For 8 crystals of three elements, the table reports the density and volume per atom. These are calculated values: VASP was used with r2SCAN throughout. Unlike the other columns, the mean atomic mass was not calculated but taken from the formula of each crystal.

```
crystal,structure,density (g/cm³),volume per atom (Å³),mean atomic mass (u)
In4Sb3As,Pmm2,5.58,33.5,112.44
In4BiP3,I-42m,5.55,28.5,95.15
NaLi4Hg,F-43m,3.52,19.8,41.89
AuPd2Sn2,P3m1,10.98,19.6,129.45
GaAlAs2,P4/mmm,5.50,18.6,61.64
CaIrSi3,I4mm,6.06,17.3,63.31
Y2AlN3,I4/mmm,5.24,13.0,41.14
BaTiO3,Cmmm,6.02,12.9,46.64
```

- The highest density in the table belongs to AuPd2Sn2, at 10.98 g/cm³. The lowest belongs to NaLi4Hg, at 3.52 g/cm³.
- The density and the mean atomic mass tend to go together in this table: a higher density usually comes with a higher mean atomic mass.
- Compare CaIrSi3 with In4Sb3As. Although CaIrSi3 has the higher density (6.06 g/cm³, against 5.58 g/cm³ for In4Sb3As), its mean atomic mass of 63.31 u is lower than the 112.44 u of In4Sb3As.
- In4Sb3As is less dense than CaIrSi3 even though its atoms are heavier. The reason is that they take up more room, with a volume per atom of 33.5 Å³ against 17.3 Å³.
- Another case is BaTiO3, whose density of 6.02 g/cm³ is higher than the 5.55 g/cm³ of In4BiP3, while its mean atomic mass, 46.64 u, is lower than the 95.15 u of In4BiP3.
- Compared with BaTiO3, the crystal In4BiP3 has heavier atoms but still a lower density. The larger volume per atom explains this: 28.5 Å³ for In4BiP3 and 12.9 Å³ for BaTiO3.
- With a density of 5.58 g/cm³ for In4Sb3As and 5.50 g/cm³ for GaAlAs2, the two are close in this respect. Their mean atomic mass, however, differs clearly, at 112.44 u against 61.64 u.